We calculated the densities of states near the Fermi level of 21 crystals that contain cobalt with r2SCAN, using Quantum ESPRESSO 7.5, and list them in the following table. Lattice parameters and atomic positions were fixed at the values from a PBEsol relaxation. The mean atomic mass is not a calculated result but follows from the chemical formula.

```
crystal                DOS within 0.2 eV of the Fermi level (states/eV per atom)  mean atomic mass (u)
CoNiSi4 (P4/mmm)                                                           0.176                  38.3
Fe6CoPt (P4/mmm)                                                           0.374                  73.6
CoMo2S4 (C2/m)                                                             0.418                  54.2
CoRuSi2 (P4/mmm)                                                           0.426                  54.0
FeCo (Cmmm)                                                                0.454                  57.4
Co3Cu4Pt (P3m1)                                                            0.463                  78.3
CoNi2PtB4 (Pm)                                                             0.469                  51.8
ZrHfCo4Si4 (C2/m)                                                          0.478                  61.8
CoP (Pnma)                                                                 0.482                  45.0
SrCo2P2 (I4/mmm)                                                           0.505                  53.5
FeCoNiPt (Pmmm)                                                            0.573                  92.1
TiCoSi (P-62m)                                                             0.647                  45.0
MnAlCo2 (Heusler)                                                          0.683                  49.9
CoRh (WC type)                                                             0.733                  80.9
TaCo3 (Cu3Au type)                                                         0.803                  89.4
Fe2CoNi (P4/mmm)                                                           0.829                  57.3
TaCo6W (P4/mmm)                                                            0.846                  89.8
Ti2Co (antifluorite)                                                       0.885                  51.6
CoNi2 (CdI2 type)                                                          1.017                  58.8
CoNiSi (half-Heusler)                                                      1.290                  48.6
CoO (rock salt)                                                            1.758                  37.5
```

The highest density of states near the Fermi level in the table belongs to CoO (1.758 states/eV per atom), the lowest density of states near the Fermi level to CoNiSi4 (0.176 states/eV per atom). Knowing the density of states near the Fermi level of a crystal here says little about its mean atomic mass. The density of states near the Fermi level of Co3Cu4Pt (0.463 states/eV per atom) is close to that of CoNi2PtB4 (0.469 states/eV per atom), yet their mean atomic mass values differ clearly (78.3 u and 51.8 u).